### Aluminium-doped crystals that contain oxygen: substitution energy, maximum atomic spin moment, change in volume per atom and maximum gap near the Fermi level

Listed below are 8 aluminium-doped crystals that contain oxygen. Their substitution energy, maximum atomic spin moment, change in volume per atom and maximum gap near the Fermi level were calculated in VASP 6.6.1 with PBEsol.

```
crystal	crystal structure	defect	substitution energy (eV)	max. spin moment of an atom (μB)	change in volume (%)	max. gap near the Fermi level (eV)
Y2Si2O7	C2/m	Al-doped, cell of 33 atoms	2.69	0.314	1.6	4.702
WSnO4	P2_13	Al-doped, cell of 24 atoms	-0.50	0.208	-1.5	1.926
SiGe3O8	C2	Al-doped, cell of 24 atoms	-0.89	0.166	3.0	3.757
SiO2	P2_1	Al-doped, cell of 36 atoms	2.56	0.141	4.2	5.377
ZnCdSiO4	I2_12_12_1	Al-doped, cell of 28 atoms	2.51	0.141	1.0	1.982
SnSiO4	C222_1	Al-doped, cell of 24 atoms	-1.94	0.132	2.2	3.027
Mg2SiO4	spinel	Al-doped, cell of 28 atoms	2.44	0.120	2.0	4.773
TiO2	I4_1/amd	Al-doped, +2.4% biaxial strain in the (001) plane, cell of 24 atoms	3.18	0.109	-1.4	3.216
```

Al-doped SiO2 has the largest maximum gap near the Fermi level (5.377 eV), and Al-doped WSnO4 has the smallest maximum gap near the Fermi level (1.926 eV). Maximum gap near the Fermi level and change in volume per atom tend to rise together in this table. Al-doped Y2Si2O7 and Al-doped SnSiO4 go against this. Al-doped Y2Si2O7 has the larger maximum gap near the Fermi level (4.702 eV against 3.027 eV) but a smaller change in volume per atom (1.6 % against 2.2 %). A further exception: although the maximum gap near the Fermi level of Al-doped Mg2SiO4 (4.773 eV) is larger than that of Al-doped SiGe3O8 (3.757 eV), the change in volume per atom of Al-doped Mg2SiO4 (2.0 %) is smaller than that of Al-doped SiGe3O8 (3.0 %).

The defects are neutral, and their energies refer to atoms exchanged with the pure elements.